# Mean nearest-neighbour distance, band gap and density of states near the Fermi level of films that contain arsenic

We report here the mean nearest-neighbour distance, band gap and density of states near the Fermi level of 8 films that contain arsenic, as calculated at the PBE level in GPAW.

```
crystal	crystal structure	film	mean nearest-neighbour distance (Å)	band gap (eV)	DOS within 0.2 eV of the Fermi level (states/eV per atom)
YAs(001)	–	12 Å, Y at the surface	2.87	0.0	0.1
AlGa2As3(001)	–	8 Å, Ga at the surface	2.64	0.0	0.5
LiCoAs(100)	P4/nmm	5.6 Å	2.42	0.0	0.6
CuSnAs2(110)	I-42d	4.1 Å	2.41	0.0	0.7
WMoSi2As2(100)	–	8 Å, As at the surface	2.63	0.0	0.7
MoAs(001)	–	10 Å, Mo at the surface	2.50	0.0	0.8
Ba6AlSn2As3(010)	–	8 Å, Sn at the surface	3.08	0.0	0.9
Ti2AlAs(100)	Imm2	6.9 Å	2.56	0.0	1.0
```

Within this set, the density of states near the Fermi level does not vary with the mean nearest-neighbour distance in any systematic way. Values of the mean nearest-neighbour distance range from 2.41 Å for CuSnAs2(110) to 3.08 Å for Ba6AlSn2As3(010).